### Lattice parameter a and density of crystals with the fcc structure

Below are 8 crystals with the fcc structure. For each one the table gives the lattice parameter a and density, as calculated with B3LYP in VASP 6.6.1.

| crystal | a (Å) | density (g/cm³) |
|---|---|---|
| Pt | 4.00 | 20.26 |
| Au | 4.26 | 16.96 |
| Hf | 4.50 | 13.02 |
| Pd | 3.98 | 11.23 |
| Pb | 5.08 | 10.48 |
| Ag | 4.26 | 9.29 |
| Cu | 3.69 | 8.38 |
| Sb | 4.87 | 7.02 |

The table spans lattice parameter a values from 3.69 Å for Cu up to 5.08 Å for Pb. Knowing the lattice parameter a of a crystal in this set tells you little about its density. Despite nearly matching lattice parameter a (4.00 Å for Pt, 3.98 Å for Pd), the two differ clearly in density, with 20.26 g/cm³ and 11.23 g/cm³.